## Crystals that contain oxygen: effective electron mass, mean nearest-neighbour distance and density

The effective electron mass, mean nearest-neighbour distance and density listed here for 16 crystals that contain oxygen are calculated values. We obtained them with r2SCAN+rVV10 in the unnamed code.

| crystal | structure | electron mass (mₑ) | mean nearest-neighbour distance (Å) | density (g/cm³) |
|---|---|---|---|---|
| CaZnSn2O4 | P4mm | 0.701 | 2.1296 | 5.72 |
| TaPb2BiO6 | Pmm2 | 0.544 | 2.0784 | 9.08 |
| SiSn2PbO8 | Cmmm | 0.204 | 1.9187 | 7.40 |
| ZrTi2Pb3O9 | Cmmm | 0.743 | 2.0873 | 8.20 |
| MgZnSn2O4 | P4mm | 0.367 | 2.0498 | 5.63 |
| Ca2PtO4 | Pbam | 0.966 | 2.1153 | 6.49 |
| CaBe3O4 | I-42m | 0.507 | 1.7322 | 3.16 |
| K2Na2I2O | I4/mmm | 0.329 | 2.5805 | 3.11 |
| Ca2TaBiO6 | Pmm2 | 2.163 | 2.0462 | 5.85 |
| Y2SiGeO7 | Cm | 0.481 | 1.7761 | 4.38 |
| MgWO4 | P2/c | 2.220 | 1.8688 | 6.96 |
| La2ZrPbO6 | R-3 | 1.666 | 2.1916 | 6.93 |
| La4TeSO4 | Cmmm | 0.743 | 2.5864 | 6.18 |
| SrPbO2 | Pmc2_1 | 0.359 | 2.3781 | 7.79 |
| BaZr2PbO6 | Pmm2 | 0.713 | 2.1851 | 7.06 |
| HfZnO3 | R-3 | 0.403 | 2.0278 | 8.49 |

Of the crystals listed, MgWO4 has the largest effective electron mass (2.220 mₑ) and SiSn2PbO8 the smallest (0.204 mₑ). Knowing the effective electron mass of a crystal in this table tells you little about its density.

Some of the crystals listed exist only on paper. Calculations like these do not show which of them can be made.